## Calculated density and volume per atom of crystals with the rock-salt structure

The table below lists the density and volume per atom of 12 crystals with the rock-salt structure, which I calculated with LDA in the unnamed code.

```
crystal,density (g/cm³),volume per atom (Å³)
KBr,3.0,32.4
LaTe,6.9,31.9
SnSb,7.3,27.5
LaSe,6.8,26.7
LaS,5.8,24.3
YS,5.1,19.9
ZnS,5.3,15.3
AlRu,7.3,14.6
CaO,3.6,13.0
AlCo,5.6,12.8
NbN,8.6,10.3
TiN,5.7,9.1
```

KBr has the largest volume per atom in the table, at 32.4 Å³, while the smallest volume per atom, 9.1 Å³, belongs to TiN. I could not identify a clear trend linking the densities to the volumes per atom in this set.

I obtain the density as the mean atomic mass (in u) over the volume per atom (in Å³), times 1.6605 to convert to g/cm³. For the series LaS 24.3 Å³, LaSe 26.7 Å³, LaTe 31.9 Å³, in which a single element moves down its group, I find a volume per atom that increases at each step.